We calculated the net spin moment per atom, formation energy and lattice parameter a of 11 crystals of space group Pmmm that contain platinum. The method was PBE. The calculations ran in SIESTA.

| crystal | net moment per atom (μB) | formation energy (eV/atom) | a (Å) |
|---|---|---|---|
| MnFeNiPt | 1.86 | -0.1734 | 3.61 |
| Fe2NiPt | 1.68 | -0.1672 | 2.66 |
| FeCoNiPt | 1.43 | -0.1591 | 3.65 |
| Mn2Ni4PdPt | 1.25 | -0.1830 | 3.69 |
| FeNiPdPt | 1.19 | -0.1620 | 3.68 |
| FeNi2Pt | 1.15 | -0.1090 | 2.67 |
| FePd2Pt | 1.02 | -0.1147 | 2.75 |
| LiFeNiPt | 1.02 | -0.1957 | 3.29 |
| CoNiCuPt | 0.74 | 0.0115 | 3.62 |
| MnNiPtRu | 0.71 | -0.0996 | 3.62 |
| NiPtRhRu | 0.30 | 0.0781 | 3.78 |

NiPtRhRu has the highest formation energy, with 0.0781 eV/atom. LiFeNiPt has the lowest, with -0.1957 eV/atom. Crystals with a larger net spin moment per atom mostly have a lower formation energy. Not every pair follows the trend. For FeCoNiPt, the net spin moment per atom is 1.43 μB and the formation energy is -0.1591 eV/atom. For LiFeNiPt, they are 1.02 μB and -0.1957 eV/atom. So FeCoNiPt has the larger net spin moment per atom but the higher formation energy. Group the crystals by whether they contain iron. There are 7 that do, with a mean formation energy of -0.1544 eV/atom. The others have a mean formation energy of -0.0482 eV/atom. These calculations do not settle whether each crystal can be made. Several may exist only on paper.